Table: volume per atom, maximum zone-centre phonon frequency without LO shift, minimum optical phonon frequency and density of elemental crystals

The following table covers 6 elemental crystals. It shows their calculated volume per atom, maximum zone-centre phonon frequency without LO shift, minimum optical phonon frequency and density, obtained with vdW-DF-C09 in SIESTA.

| crystal | structure | volume per atom (Å³) | max. phonon at Γ, no LO shift (cm⁻¹) | min. optical phonon at Γ (cm⁻¹) | density (g/cm³) |
|---|---|---|---|---|---|
| Mg | hcp | 22.5 | 260.63 | 145.14 | 1.792 |
| Ti | hcp | 16.8 | 192.93 | 126.72 | 4.744 |
| Te | P3_121 | 32.3 | 115.97 | 63.81 | 6.562 |
| Cd | hcp | 20.0 | 129.17 | 46.69 | 9.315 |
| Tl | hcp | 29.4 | 90.42 | 32.32 | 11.561 |
| Re | hcp | 14.6 | 115.58 | 111.63 | 21.146 |

The density is highest for Re (21.146 g/cm³) and lowest for Mg (1.792 g/cm³). On the whole, a higher density goes with a lower maximum zone-centre phonon frequency without LO shift in this table. A few crystals may not follow this. Not every pair fits. Compare Cd (density 9.315 g/cm³, maximum zone-centre phonon frequency without LO shift 129.17 cm⁻¹) with Te (density 6.562 g/cm³, maximum zone-centre phonon frequency without LO shift 115.97 cm⁻¹). The density is higher for Cd, and yet the maximum zone-centre phonon frequency without LO shift is higher.